This brief covers 8 crystals that contain cadmium. Their longitudinal speed of sound, density of states near the Fermi level and Poisson's ratio, as listed in the table, were calculated with PBE in VASP.

```
crystal,structure,longitudinal speed of sound (km/s),DOS within 0.2 eV of the Fermi level (states/eV per atom),Poisson's ratio
Cd2SnSeS2,P3m1,3.023,0.118,0.34
Cd2Pt,antifluorite,3.124,0.313,0.41
MgCd,WC type,3.459,0.328,0.34
MnCdTe2,P4/mmm,3.500,0.297,0.30
Cd2TeSe,P4/mmm,3.503,0.328,0.31
Cd3PbSe4,Pm-3m,3.562,0.155,0.30
TaCd3,Cu3Au type,3.887,0.393,0.30
NbCd3,Cu3Au type,4.222,0.448,0.28
```

- The table shows Poisson's ratio and longitudinal speed of sound moving in opposite directions: where the Poisson's ratio is higher, the longitudinal speed of sound is mostly lower.
- Cd2Pt and Cd2SnSeS2 run against this tendency. The Poisson's ratio of Cd2Pt is higher (0.41 against 0.34), yet its longitudinal speed of sound is higher (3.124 km/s against 3.023 km/s).
- The highest Poisson's ratio in the table belongs to Cd2Pt (0.41). The lowest belongs to NbCd3 (0.28).